## Density, formation energy and volume per atom of crystals that contain oxygen

For 13 crystals that contain oxygen, the density, formation energy and volume per atom were calculated with PBE+D4 using VASP, and the results are collected in the table below.

```
crystal,structure,density (g/cm³),formation energy (eV/atom),volume per atom (Å³)
MgH2O2,P-3m1,2.4,-1.8144,8.00
MgZnH4O4,C2/m,3.3,-1.5091,8.03
Li2MgO2,P-3m1,2.7,-2.2642,8.55
AlGaIn2O6,P-6m2,6.2,-2.1012,11.39
Na6S2ClO8F,Fm-3m,2.5,-2.0108,14.30
NaSr3SbO6,R-3c,5.2,-2.4517,14.73
Na2Sr6BiSbO12,R-3,5.5,-2.3331,15.13
Na6Se2ClO8F,Fm-3m,2.8,-1.6241,15.74
Na6Te2ClO8F,Fm-3m,3.0,-1.6187,17.44
AgAuO,Cmme,10.1,-0.0312,17.52
BiClO,P4/nmm,7.7,-1.4332,18.61
NaAuO,Cmme,7.0,-0.7213,18.67
InAuO,Cmme,8.9,-0.2843,20.28
```

There is a general tendency for the volume per atom to rise with the density: a higher density mostly goes with a larger volume per atom. The trend does not hold everywhere. Compare AlGaIn2O6 and Na6Se2ClO8F, with a density of 6.2 g/cm³ and 2.8 g/cm³ respectively. Although AlGaIn2O6 has the higher density, its volume per atom of 11.39 Å³ is smaller than the 15.74 Å³ found for Na6Se2ClO8F. A further exception is MgZnH4O4 compared with Na6S2ClO8F: MgZnH4O4 has the higher density (3.3 g/cm³ against 2.5 g/cm³), yet its volume per atom is smaller (8.03 Å³ against 14.30 Å³). We can write the density as the mean atomic mass divided by the volume per atom, multiplied by 1.6605 when the mass is in u, the volume in Å³ and the density is wanted in g/cm³. The 3 crystals that contain gold have a mean density of 8.7 g/cm³, compared with 4.1 g/cm³ for the others.